Films that contain tellurium: mean nearest-neighbour distance, electron affinity and minimum direct gap

What follows are the calculated mean nearest-neighbour distance, electron affinity and minimum direct gap of 7 films that contain tellurium. The method was r2SCAN, and the program was the unnamed code.

```
crystal           crystal structure    film  mean nearest-neighbour distance (Å)  electron affinity (eV)  minimum direct gap (eV)
MgTe(001)                 rock salt  14.9 Å                                2.910                    4.16                     1.45
ZnTe(11-20)                  P6_422   7.1 Å                                2.605                    4.05                     0.89
SnPbTeS(11-20)                  R3m  11.0 Å                                2.739                    3.85                     0.83
TeO2(100)                P2_12_12_1  10.7 Å                                1.873                    3.71                     3.26
Zn4CdTe4Se(100)                Imm2   8.6 Å                                2.550                    3.42                     2.17
Zn4BeTe2Se3(100)               Imm2   8.1 Å                                2.404                    3.34                     2.21
MgZn4Te5(11-20)                 R3m   4.3 Å                                2.593                    3.13                     2.54
```

Of all the crystals here, MgTe(001) has the largest mean nearest-neighbour distance, at 2.910 Å. TeO2(100) has the smallest, at 1.873 Å. Look down the table, and a pattern appears. A larger minimum direct gap generally goes with a smaller mean nearest-neighbour distance. Compare MgTe(001) with ZnTe(11-20). The minimum direct gap is 1.45 eV for MgTe(001) and 0.89 eV for ZnTe(11-20). The mean nearest-neighbour distance is 2.910 Å for MgTe(001) and 2.605 Å for ZnTe(11-20). So MgTe(001) has the larger minimum direct gap but the larger mean nearest-neighbour distance.